Using PET-OMAD-S as implemented in UPET, the mean nearest-neighbour distance, transverse speed of sound and bulk modulus were calculated for 14 crystals that contain zirconium. The results are shown below.

```
crystal,mean nearest-neighbour distance (Å),transverse speed of sound (km/s),bulk modulus (GPa)
ZrZnH6 (R-3m),1.8975,2.5,97
ZrTiN2 (R-3m),2.1665,4.5,242
ZrHfTi2Nb2N6 (P3m1),2.1671,4.1,271
Zr3WN4 (P-6m2),2.2011,3.8,257
ZrHf2N2 (R-3m),2.2364,3.0,194
Zr2Hf3N5 (C2/m),2.2371,3.6,256
ZrHf2C2N (P3m1),2.2798,3.8,235
ZrCuAgHgS4 (I-4),2.3508,1.6,68
ZrTiV2Si4 (Pm),2.4592,4.4,156
ZrPt3Si3Ge (Pm),2.4790,2.1,150
ZrTiSn2S8 (C2/m),2.4835,2.5,39
BaZrS3 (Pnma),2.6347,2.5,52
Zr2GaBi (Amm2),2.7603,2.0,100
ZrHf3Ga2 (Fmm2),2.7672,2.3,109
```

The highest bulk modulus in the table is that of ZrHfTi2Nb2N6, at 271 GPa. At the other end stands ZrTiSn2S8, with 39 GPa. If we order the crystals by bulk modulus, the transverse speed of sound mostly increases along the list as well. A case that runs against it is Zr2Hf3N5, whose bulk modulus of 256 GPa exceeds the 156 GPa of ZrTiV2Si4, while its transverse speed of sound of 3.6 km/s is lower than the value for ZrTiV2Si4, 4.4 km/s. Splitting the table helps: the 6 crystals that contain nitrogen average 242 GPa in bulk modulus, while the others average 96 GPa.